**Density, mean nearest-neighbour distance and formation energy across crystals that contain strontium**

We calculate the density, mean nearest-neighbour distance and formation energy of 14 crystals that contain strontium with MACE-MPA-0, running MACE 0.3.16, and collect the results in this table. The mean atomic mass column needs only the formula of each crystal, not a calculation.

| crystal | density (g/cm³) | mean atomic mass (u) | mean nearest-neighbour distance (Å) | formation energy (eV/atom) |
|---|---|---|---|---|
| SrGa2 (P6/mmm) | 4.8 | 75.7 | 2.8342 | -0.511 |
| Sr4ScNbSe8 (C2/m) | 4.5 | 80.0 | 2.7346 | -1.531 |
| SrSeS (Cmme) | 3.8 | 66.2 | 2.5433 | -1.273 |
| BaSr2Pb3O9 (P-3m1) | 7.5 | 71.9 | 2.2967 | -1.791 |
| BaSrHfSnO6 (Pmmm) | 7.1 | 61.8 | 2.2468 | -2.933 |
| BaSrZrNbO6 (Pmmm) | 5.8 | 50.5 | 2.2403 | -3.119 |
| SrHf2PbO6 (Pmm2) | 8.6 | 74.8 | 2.1676 | -3.131 |
| Ba2SrZrTi2O9 (Cmmm) | 5.6 | 46.2 | 2.1659 | -3.271 |
| SrZrTiSnO6 (F-43m) | 5.5 | 44.1 | 2.1623 | -2.857 |
| Sr3ZrTiO7 (I4mm) | 4.9 | 42.8 | 2.1548 | -3.240 |
| SrTaNO2 (Ama2) | 7.8 | 62.9 | 2.1367 | -2.533 |
| SrCaZrTiO6 (P4/n) | 4.7 | 36.3 | 2.0985 | -3.312 |
| SrSc2ZrO6 (R32) | 4.7 | 36.5 | 2.0660 | -3.345 |
| SrTiO3 (Amm2) | 4.9 | 36.7 | 2.0571 | -3.297 |

SrSc2ZrO6 shows the lowest formation energy (-3.345 eV/atom), while SrGa2 shows the highest (-0.511 eV/atom). As a rule, though not without exceptions, the formation energy is higher where the mean nearest-neighbour distance is larger. SrHf2PbO6 and SrTaNO2 run against this tendency: SrHf2PbO6 has the larger mean nearest-neighbour distance (2.1676 Å against 2.1367 Å), yet its formation energy is lower (-3.131 eV/atom against -2.533 eV/atom). The 11 crystals that contain oxygen have a mean formation energy of -2.984 eV/atom. The others average -1.105 eV/atom.